## Point defects in crystals that contain barium: calculated density of states near the Fermi level, distance to the site's neighbours and change in volume per atom

We calculated the density of states near the Fermi level, distance to the site's neighbours and change in volume per atom for 9 point defects in crystals that contain barium and collected the results in the table below. The method was PBEsol, and the program was VASP.

| crystal | crystal structure | defect | DOS within 0.4 eV of the Fermi level (states/eV per atom) | mean distance to neighbours (Å) | change in volume (%) |
|---|---|---|---|---|---|
| BaFe2AsP | I4mm | K-doped, cell of 25 atoms | 0.8 | 3.599 | -0.11 |
| BaNa2BrN | P4/mmm | 12.5% Cd | 0.2 | 2.079 | 0.33 |
| Ba2CoWO6 | Fm-3m | 16.7% N | 0.4 | 1.852 | -2.05 |
| Ba3Al2Si2 | Immm | 25% Ge | 0.5 | 2.564 | 0.42 |
| BaPd2As2 | P4/mmm | 25% Sb | 0.5 | 2.739 | 4.18 |
| Ba2YCu3O8 | P4/mmm | 6.25% S | 0.6 | 2.151 | 4.77 |
| BaN2 | C2/c | 12.5% Zr | 0.5 | 2.693 | -3.75 |
| BaPtSb | P-6m2 | P-doped, cell of 24 atoms | 0.6 | 2.332 | -2.12 |
| Ba2TiRuO6 | P4/mmm | 8.33% H | 0.3 | 2.094 | 1.23 |

Of all the crystals, Ba2YCu3O8 with 6.25% S had the largest change in volume per atom (4.77 %), while BaN2 with 12.5% Zr had the smallest (-3.75 %). We also compared the density of states near the Fermi level with the change in volume per atom, but in this table the two showed no clear relation.